This table presents the longitudinal speed of sound and band gap of 8 crystals that contain gallium. The values were computed with LDA using SIESTA.

```
crystal    structure  longitudinal speed of sound (km/s)  band gap (eV)
AlGaS3           R-3                                6.55            1.6
GaCuO2      P6_3/mmc                                6.18            1.2
GaCuSeS           Cc                                4.99            0.7
GaPb2SbO6     P4/mmm                                5.71            0.4
GaInAs2          R3m                                4.45            0.0
GaInAs2       P4/mmm                                4.23            0.0
LiGa           Fd-3m                                4.73            0.0
LiGa2Ni      Heusler                                5.17            0.0
```

As a rule, those crystals whose band gap is larger also have a longitudinal speed of sound that is higher. Not every crystal fits. GaCuSeS has a larger band gap than GaPb2SbO6 (0.7 eV against 0.4 eV), but a lower longitudinal speed of sound (4.99 km/s against 5.71 km/s).